The following table summarises the layer spacing and mean nearest-neighbour distance of 14 sheets that contain tellurium, each calculated with PBE+D3(BJ) as implemented in VASP 6.6.1.

```json
[
  {"crystal": "ReTeS", "form": "3 layers", "layer spacing (Å)": 6.60, "mean nearest-neighbour distance (Å)": 2.503},
  {"crystal": "MoTeS", "form": "turned 180°, Te over Mo", "layer spacing (Å)": 6.45, "mean nearest-neighbour distance (Å)": 2.518},
  {"crystal": "WTeS", "form": "parallel, S over Te", "layer spacing (Å)": 7.09, "mean nearest-neighbour distance (Å)": 2.525},
  {"crystal": "HfPtTeSe3", "form": "2 layers", "layer spacing (Å)": 6.16, "mean nearest-neighbour distance (Å)": 2.589},
  {"crystal": "Hf3Te2SeS3", "form": "2 layers", "layer spacing (Å)": 6.21, "mean nearest-neighbour distance (Å)": 2.626},
  {"crystal": "Pt3Te2", "form": "2 layers", "layer spacing (Å)": 8.22, "mean nearest-neighbour distance (Å)": 2.645},
  {"crystal": "NbFeTe3", "form": "2 layers", "layer spacing (Å)": 6.86, "mean nearest-neighbour distance (Å)": 2.657},
  {"crystal": "ScAsTeSe2", "form": "2 layers", "layer spacing (Å)": 9.43, "mean nearest-neighbour distance (Å)": 2.717},
  {"crystal": "ZrTeSe", "form": "parallel, Se over Zr", "layer spacing (Å)": 6.56, "mean nearest-neighbour distance (Å)": 2.753},
  {"crystal": "ScSbTeSe2", "form": "2 layers", "layer spacing (Å)": 9.63, "mean nearest-neighbour distance (Å)": 2.803},
  {"crystal": "HgPbTeSe", "form": "2 layers", "layer spacing (Å)": 8.44, "mean nearest-neighbour distance (Å)": 2.812},
  {"crystal": "ScBiTe2S", "form": "2 layers", "layer spacing (Å)": 9.84, "mean nearest-neighbour distance (Å)": 2.866},
  {"crystal": "Sb2TeSe2", "form": "turned 180°, Se over Sb", "layer spacing (Å)": 9.74, "mean nearest-neighbour distance (Å)": 2.906},
  {"crystal": "ScBiSb2Te6", "form": "2 layers", "layer spacing (Å)": 10.12, "mean nearest-neighbour distance (Å)": 2.956}
]
```

Looking down the table, one sees that the layer spacing mostly follows the mean nearest-neighbour distance: crystals with a larger mean nearest-neighbour distance usually have a larger layer spacing. A comparison of HfPtTeSe3 with ReTeS runs against this tendency: HfPtTeSe3 has a larger mean nearest-neighbour distance (2.589 Å against 2.503 Å), and yet its layer spacing, 6.16 Å, is smaller than the 6.60 Å of ReTeS. The tendency is broken again by ZrTeSe and WTeS. For ZrTeSe we find a larger mean nearest-neighbour distance than for WTeS, namely 2.753 Å against 2.525 Å, and yet a layer spacing of 6.56 Å, which is smaller than the 7.09 Å found for WTeS. If the table is split into the 4 crystals that contain scandium and the others, the mean layer spacing is 9.75 Å for the first group and 7.23 Å for the second. The layer spacing is largest for ScBiSb2Te6 (10.12 Å) and smallest for HfPtTeSe3 (6.16 Å).